**Outward shift of the neighbours and maximum shift of a host atom for a set of oxygen vacancies in crystals that contain oxygen**

For this exercise I calculated the outward shift of the neighbours and maximum shift of a host atom of 11 oxygen vacancies in crystals that contain oxygen with PET-OMat-S, running UPET 0.3.1, and collected the results in the table below.

```
crystal,crystal structure,defect,mean outward shift of neighbours (Å),max. shift of a host atom (Å)
Sc2AlInO6,R3,"O vacancy (site 2 of 2), cell of 39 atoms",0.0,0.448
MgCo2O4,spinel,"O vacancy, cell of 27 atoms",0.1,0.231
ZrHfNb2O8,I-42m,"O vacancy (4-fold site), cell of 23 atoms",-0.4,0.389
Al2O3,R3m,"O vacancy (site 1 of 3), cell of 34 atoms",-0.1,0.122
BaSr2Ti3O9,P4/mmm,"O vacancy (site 4 of 4), cell of 29 atoms",0.1,0.191
FeSbO4,Cmmm,"O vacancy (next to 2 Fe and 1 Sb), cell of 23 atoms",0.0,0.179
Sr3TaGa3Si2O14,P321,"O vacancy (next to 1 Ga and 1 Ta), cell of 45 atoms",-0.1,0.377
SrTiO3,R3m,"O vacancy, cell of 34 atoms",0.1,0.235
MgZn2O3,P6_3mc,"O vacancy (next to 1 Mg and 3 Zn), cell of 35 atoms",-0.1,0.165
SiO2,Ima2,"O vacancy (site 2 of 3), cell of 35 atoms",-0.3,0.375
ZrTiPb2O6,Amm2,"O vacancy (next to 1 Zr), cell of 29 atoms",0.4,0.614
```

The maximum shift of a host atom ranges from 0.122 Å for the O vacancy in Al2O3 up to 0.614 Å for the O vacancy in ZrTiPb2O6. Outward shift of the neighbours does not follow maximum shift of a host atom here in any way I can make out.